The table below lists the volume per atom and density of 10 crystals of space group P6/mmm, as calculated with LDA in VASP. Unlike the other quantities, the mean atomic mass is not calculated but derived from the chemical formula.

| crystal | volume per atom (Å³) | density (g/cm³) | mean atomic mass (u) |
|---|---|---|---|
| CaGa2 | 21.6 | 4.6 | 60 |
| Y | 29.5 | 5.0 | 89 |
| V | 12.8 | 6.6 | 51 |
| AgB2 | 10.0 | 7.1 | 43 |
| LuH2 | 9.1 | 10.8 | 59 |
| Ag | 16.4 | 10.9 | 108 |
| Ru | 13.4 | 12.5 | 101 |
| RbAu5 | 20.6 | 14.4 | 178 |
| W | 15.9 | 19.2 | 184 |
| Re | 14.6 | 21.2 | 186 |

In general, the density increases with the mean atomic mass, although the correspondence is not strict. CaGa2 departs from this trend. Its mean atomic mass is higher than that of AgB2 (60 u against 43 u), yet its density is lower (4.6 g/cm³ against 7.1 g/cm³). Density is the mean atomic mass divided by the volume per atom. For CaGa2, the volume per atom is 21.6 Å³, against 10.0 Å³ for AgB2, and this larger volume more than offsets its heavier atoms. That is why CaGa2 is the less dense crystal. Re stands at the upper end of the range, with a density of 21.2 g/cm³, and CaGa2 at the lower end, with 4.6 g/cm³.

The densities obtained with LDA are usually slightly too high, since the method tends to give slightly smaller volumes than measured.